# Calculated band gaps of crystals that contain tin

The following values are calculated, not measured: band gaps for 8 crystals that contain tin, obtained with PBE0 in PySCF 2.15.1. The geometries used here come from an earlier relaxation with r2SCAN. Unlike the other columns, the mean atomic mass is taken from the formula rather than from any calculation.

| crystal | mean atomic mass (u) | band gap (eV) |
|---|---|---|
| SnSeS (Cc) | 76.6 | 3.20 |
| Si7Sn (Amm2) | 39.4 | 1.52 |
| SiSn (wurtzite) | 73.4 | 1.51 |
| SnPb3Se2S2 (Pmm2) | 120.3 | 1.43 |
| Si7Sn (P-43m) | 39.4 | 1.43 |
| KSnI3 (cubic perovskite) | 107.7 | 1.15 |
| SnPb3Se4 (Pmm2) | 132.0 | 1.12 |
| SnPb2Te2Se (P-3m1) | 144.5 | 1.03 |

The mean atomic mass and the band gap broadly move in opposite directions. Crystals with a higher mean atomic mass mostly have a smaller band gap. Compare SnSeS with Si7Sn (P-43m). The mean atomic mass is 76.6 u for SnSeS and 39.4 u for Si7Sn (P-43m), so it is higher for SnSeS, yet the band gap of SnSeS, 3.20 eV, is larger than the 1.43 eV of Si7Sn (P-43m). SnPb2Te2Se shows the smallest band gap (1.03 eV), and SnSeS the largest (3.20 eV).